Here are distance to the site's neighbours and change in volume per atom for 12 point defects in crystals that contain silicon. Every value was calculated with PET-OMAD-S, using UPET.

```
crystal	crystal structure	defect	mean distance to neighbours (Å)	change in volume (%)
Ti3MoSi4	Pm	12.5% Sn	2.71	4.5
Ti2Si3Ge	P2	25% Nb	2.71	1.1
LiRh2Si2	P4/mbm	In-doped, cell of 30 atoms	2.70	2.5
HfReSi	P-62m	16.7% Ga	2.70	0.7
MoSi2	I4/mmm	11.1% Ta	2.62	0.9
Ti5Si3	P6_3/mcm	Nb-doped, cell of 48 atoms	2.62	0.4
Ta5Si3	I4/mcm	16.7% Ge	2.61	0.7
RuSi	CsCl type	Ga-doped, cell of 32 atoms	2.56	0.4
CoNiSi2	Pmn2_1	25% Zn	2.52	2.7
Si3Sn	C2/m	Al-doped, cell of 32 atoms	2.50	-1.3
SiGe3	R3m	P-doped, cell of 28 atoms	2.37	-0.7
Mg4SiSnO8	F-43m	Al-doped, cell of 28 atoms	1.97	0.1
```

Take CoNiSi2 with 25% Zn and Al-doped Si3Sn: almost equal in distance to the site's neighbours, at 2.52 Å and 2.50 Å, but clearly apart in change in volume per atom, at 2.7 % and -1.3 %. By and large, the change in volume per atom is larger for crystals whose distance to the site's neighbours is larger. An exception shows up with HfReSi with 16.7% Ga, whose distance to the site's neighbours of 2.70 Å is larger than that of CoNiSi2 with 25% Zn (2.52 Å). Its change in volume per atom, 0.7 %, is nonetheless smaller than the 2.7 % of CoNiSi2 with 25% Zn.